### Shear modulus, elastic constant C12 and elastic constant C11 computed for crystals of two elements

This table contains calculated values of shear modulus, elastic constant C12 and elastic constant C11 for 19 crystals of two elements. The calculations used PBE and were carried out in GPAW.

| crystal | structure | shear modulus (GPa) | C12 (GPa) | C11 (GPa) |
|---|---|---|---|---|
| ScPt3 | Cu3Au type | 92 | 153.21 | 286.4 |
| LaZn | CsCl type | 26 | 35.73 | 68.9 |
| LaP | rock salt | 45 | 27.49 | 162.8 |
| ScSb | rock salt | 36 | 23.35 | 153.8 |
| AlN | zinc blende | 118 | 150.55 | 281.5 |
| Li9Ge4 | P6_3/mmc | 25 | 30.86 | 72.8 |
| ZrHf | R-3m | 39 | 71.70 | 161.0 |
| BeSe | wurtzite | 52 | 44.03 | 150.6 |
| Mg3Bi | Cu3Au type | 13 | 33.92 | 52.4 |
| GeC3 | P-4m2 | 222 | 36.82 | 551.9 |
| Si3Ge5 | P-43m | 53 | 44.47 | 124.2 |
| Si2Ge | P-3m1 | 57 | 42.08 | 163.3 |
| MnRh | CsCl type | 85 | 144.38 | 264.0 |
| HfO2 | P4_2/nmc | 58 | 229.16 | 365.7 |
| Si5Ge | P3m1 | 60 | 45.03 | 171.2 |
| FePt3 | Cu3Au type | 81 | 186.89 | 301.4 |
| Rb2Te | antifluorite | 6 | 7.32 | 19.7 |
| FeCu3 | Cu3Au type | 26 | 129.74 | 154.0 |
| CaY | CsCl type | 13 | 25.22 | 33.6 |

Shear modulus ranges from 6 GPa for Rb2Te to 222 GPa for GeC3. In general, where the elastic constant C11 is higher, the shear modulus is higher too. ZrHf and Si3Ge5 deviate from this tendency. ZrHf has the higher elastic constant C11 of the two (161.0 GPa against 124.2 GPa), yet its shear modulus is lower than that of Si3Ge5 (39 GPa against 53 GPa).